Calculated band gap and energy above the bulk of sheets that contain bismuth

For 6 sheets that contain bismuth, the band gap and energy above the bulk were calculated with vdW-DF-C09 using SIESTA and are given below.

| crystal | form | band gap (eV) | energy above the bulk (J/m²) |
|---|---|---|---|
| GeBi2Te3Se | 2 layers | 0.0 | 0.521 |
| BiSbTe3 | 2 layers | 0.5 | 0.463 |
| GeBi2Te4 | single layer | 1.1 | 0.443 |
| GeBi2Te2Se2 | single layer | 0.7 | 0.437 |
| YBi2SbS6 | single layer | 1.1 | 0.440 |
| Bi2Te3 | 2 layers | 0.6 | 0.445 |

In most cases, the energy above the bulk is lower where the band gap is larger. The tendency is not followed by GeBi2Te4 and GeBi2Te2Se2. Although the band gap of GeBi2Te4 is larger (1.1 eV against 0.7 eV), its energy above the bulk is higher than that of GeBi2Te2Se2 (0.443 J/m² against 0.437 J/m²).